### The volume per atom, Young's modulus and bulk modulus of crystals that contain carbon from calculation

Collected below are the volume per atom, Young's modulus and bulk modulus of 15 crystals that contain carbon, obtained from PBEsol calculations carried out with the unnamed code.

\begin{tabular}{lrrrr}
\hline
crystal & structure & volume per atom (Å³) & Young's modulus (GPa) & bulk modulus (GPa) \\
\hline
Ge3CO8 & C2 & 12.3 & 75.31 & 35.89 \\
Hf2CN4 & P-3m1 & 12.1 & 92.16 & 177.11 \\
Lu2C & R-3m & 19.9 & 99.69 & 74.24 \\
TaSiC2 & R3m & 12.1 & 242.63 & 209.37 \\
SiSn5C6 & P31m & 14.8 & 244.68 & 148.03 \\
Ga4C3 & R-3m & 12.3 & 249.32 & 147.67 \\
Ta3P2C & R32 & 14.2 & 281.30 & 234.16 \\
TiAlC2 & P4/mmm & 9.8 & 294.41 & 226.20 \\
GeC & P6\_3mc & 11.9 & 358.80 & 185.66 \\
SiC & C2/m & 10.7 & 365.80 & 199.18 \\
W3P2C & R32 & 13.0 & 389.58 & 292.76 \\
HfTaNbC3 & P3m1 & 11.4 & 532.83 & 303.50 \\
Ta3MoC4 & Pmmm & 10.8 & 538.98 & 345.65 \\
Ta2VC3 & Immm & 10.3 & 542.10 & 330.34 \\
SiC5 & P-3m1 & 7.2 & 683.41 & 319.53 \\
\hline
\end{tabular}

The table shows a general tendency for the bulk modulus to rise with the Young's modulus, even if individual crystals depart from it. The tendency is not without exceptions. Thus SiC has a higher Young's modulus than Ta3P2C (365.80 GPa against 281.30 GPa), yet its bulk modulus is lower: 199.18 GPa compared with 234.16 GPa. In the case of Ga4C3 and Hf2CN4, the trend fails as well. With 249.32 GPa, the Young's modulus of Ga4C3 is higher than that of Hf2CN4 (92.16 GPa), whereas the bulk modulus of Ga4C3, at 147.67 GPa, is lower than the 177.11 GPa of Hf2CN4. The highest Young's modulus in the table, 683.41 GPa, belongs to SiC5, whereas Ge3CO8 has the lowest, 75.31 GPa.